### The surface energy and mean nearest-neighbour distance of films that contain tantalum

The table lists 13 films that contain tantalum. For each one it gives the surface energy and mean nearest-neighbour distance. All values were calculated with PET-OMat-S in UPET 0.3.1.

```
crystal	crystal structure	film	surface energy (J/m²)	mean nearest-neighbour distance (Å)
TaAs(100)	I4_1md	8.7 Å	2.23	2.5826
Ta5As4(110)	I4/m	20.8 Å	0.87	2.6420
MgTa2O6(001)	P4_2/mnm	18.4 Å	1.92	1.9522
TaW2Mo(001)	C2/c	4.5 Å	2.82	2.5956
TaWMo(110)	Fmm2	6.6 Å	3.11	2.6285
TaNO(110)	P2_1/c	10.5 Å	1.61	1.9950
TaSi2(11-20)	P6_222	8.7 Å	2.02	2.5489
TaMn2(10-10)	P6_3/mmc	12.3 Å	2.93	2.4691
TaNi2(001)	I4/mmm	3.9 Å	2.38	2.5792
TaGa3(100)	I4/mmm	3.8 Å	1.36	2.6517
Ta2VC3(001)	Immm	14.0 Å	2.94	2.1521
Ta5MoC6(100)	C2/m	4.7 Å	2.89	2.1741
TaMo2(100)	Fmmm	6.3 Å	3.17	2.6047
```

The surface energy ranges from 0.87 J/m² for Ta5As4(110) up to 3.17 J/m² for TaMo2(100). There is no obvious pattern between the surface energy and the mean nearest-neighbour distance in these data. The 4 crystals that contain molybdenum have a mean surface energy of 3.00 J/m². The others average 2.03 J/m².